Here you will find calculated values of the mean nearest-neighbour distance, Debye temperature and shear modulus for 14 crystals that contain nitrogen. The calculations were done with PET-MAD-S 1.6 in UPET 0.3.1. The mean atomic mass depends only on the formula and is listed for reference, not as a calculated result.

| crystal | structure | mean nearest-neighbour distance (Å) | elastic Debye temperature (K) | mean atomic mass (u) | shear modulus (GPa) |
|---|---|---|---|---|---|
| Zr2TiNbN4 | P-6m2 | 2.21 | 737 | 47.41 | 178 |
| Zr2HfTiN4 | Pmm2 | 2.22 | 655 | 58.10 | 170 |
| ZrTaCN | P4/mmm | 2.26 | 543 | 74.55 | 148 |
| Y2Sc5AlN8 | P4/mmm | 2.19 | 794 | 33.85 | 144 |
| YScN2 | C2/m | 2.29 | 707 | 40.47 | 133 |
| Ta4CN | P31m | 2.16 | 402 | 124.97 | 128 |
| TiAlN2 | R3m | 1.92 | 771 | 25.72 | 103 |
| Y5Al2N7 | R-3m | 2.33 | 593 | 42.61 | 97 |
| Y4GaN5 | R-3m | 2.37 | 517 | 49.54 | 84 |
| ScAlN2 | P-4m2 | 1.97 | 651 | 24.99 | 68 |
| YSc4Al2InN8 | Cm | 2.01 | 485 | 34.35 | 50 |
| Al3Ga2InP5N | Cm | 2.23 | 452 | 42.01 | 48 |
| Al3AsPN | P3m1 | 2.15 | 487 | 33.47 | 46 |
| SrInN | P4_2/mmc | 2.34 | 299 | 72.15 | 35 |

Of all crystals in the table, Y2Sc5AlN8 has the highest Debye temperature (794 K) and SrInN the lowest (299 K). There is a tendency, with some exceptions, for the shear modulus to be higher in crystals where the Debye temperature is higher. Not every pair follows the trend. TiAlN2, whose Debye temperature is higher than that of ZrTaCN (771 K versus 543 K), has a shear modulus of 103 GPa, which is lower than the 148 GPa found for ZrTaCN. Likewise, ScAlN2 has a higher Debye temperature than Ta4CN (651 K and 402 K), yet the shear modulus of ScAlN2 (68 GPa) is lower than the shear modulus of Ta4CN (128 GPa).